The table below lists the effective electron mass and volume per atom of 14 crystals that contain iodine, calculated at the PBE+D3(BJ) level with VASP 6.6.1.

| crystal | structure | electron mass (mₑ) | volume per atom (Å³) |
|---|---|---|---|
| SnPbI4 | P2/m | 0.311 | 41.005 |
| BaZrI2O2 | P4mm | 0.684 | 24.563 |
| SiPbI6 | C2 | 0.928 | 39.167 |
| Ca4AsI5 | I4/mmm | 0.425 | 39.045 |
| LiAuICl | Pmm2 | 0.285 | 26.148 |
| HgIF | P-4m2 | 0.140 | 26.787 |
| ZnCdHg2I8 | I-42m | 0.229 | 39.094 |
| Sb4Se3SI4 | Pm | 0.316 | 30.279 |
| Mg4I7Br | P3m1 | 0.572 | 32.722 |
| AgAuI2 | P3m1 | 0.174 | 30.353 |
| Mg2PI | R3m | 0.193 | 29.044 |
| BiSbS2I2 | Pmc2_1 | 0.319 | 29.335 |
| Ca4PI5 | I4/mmm | 0.440 | 38.555 |
| MgI2 | CdI2 type | 0.468 | 33.491 |

The effective electron mass is largest for SiPbI6 (0.928 mₑ) and smallest for HgIF (0.140 mₑ). The effective electron mass does not follow the volume per atom in any evident way across this set. While the volume per atom hardly differs between SiPbI6 (39.167 Å³) and Ca4PI5 (38.555 Å³), the effective electron mass does, being 0.928 mₑ for the former and 0.440 mₑ for the latter.